**Computed ionisation energy and surface energy for films with (10-10) faces**

Using PBEsol as implemented in VASP, we computed the ionisation energy and surface energy of 18 films with (10-10) faces. The table below summarizes these values.

```
crystal           crystal structure    film  ionisation energy (eV)  surface energy (J/m²)
ZnSnF6(10-10)                   R-3   7.6 Å                   8.510                  0.668
Pb2SeS(10-10)                  R-3m   4.9 Å                   4.751                  0.332
InN(10-10)                 wurtzite   6.1 Å                   5.246                  1.272
ScGa2InO6(10-10)              P-3m1   5.7 Å                   6.719                  0.879
HgTe(10-10)                wurtzite  16.0 Å                   4.841                  0.149
Na2MgSn(10-10)             P6_3/mmc   4.3 Å                   2.648                  0.521
NaLi2H3(10-10)                P-3m1  10.5 Å                   3.499                  0.760
GaInO3(10-10)              P6_3/mmc  11.5 Å                   6.022                  1.039
SnO2(10-10)                  P3_121   7.6 Å                   6.955                  0.698
LiGaPb2O6(10-10)              P-31m   4.7 Å                   5.942                  1.406
Al2GaInO6(10-10)              P-3m1   8.2 Å                   6.091                  1.126
AgCl(10-10)                wurtzite  10.9 Å                   6.409                  0.007
InAs(10-10)                wurtzite  11.1 Å                   4.871                  0.467
BaCl2(10-10)                  P-62m   6.9 Å                   7.517                  0.312
TiSiC2(10-10)                P6_3mc   8.4 Å                   5.017                  2.026
Li6SbAs(10-10)                 R-3m   6.5 Å                   3.346                  0.716
Sn3Te2Se(10-10)               P-3m1  15.1 Å                   4.278                  0.400
AlInCu2O4(10-10)              P-3m1  10.6 Å                   4.987                  0.527
```

The surface energy does not follow the ionisation energy in any evident way across this set. The highest surface energy in the table belongs to TiSiC2(10-10) (2.026 J/m²), and the lowest belongs to AgCl(10-10) (0.007 J/m²). The ionisation energy of TiSiC2(10-10) (5.017 eV) is close to that of AlInCu2O4(10-10) (4.987 eV), whereas their surface energy is clearly different (2.026 J/m² and 0.527 J/m²).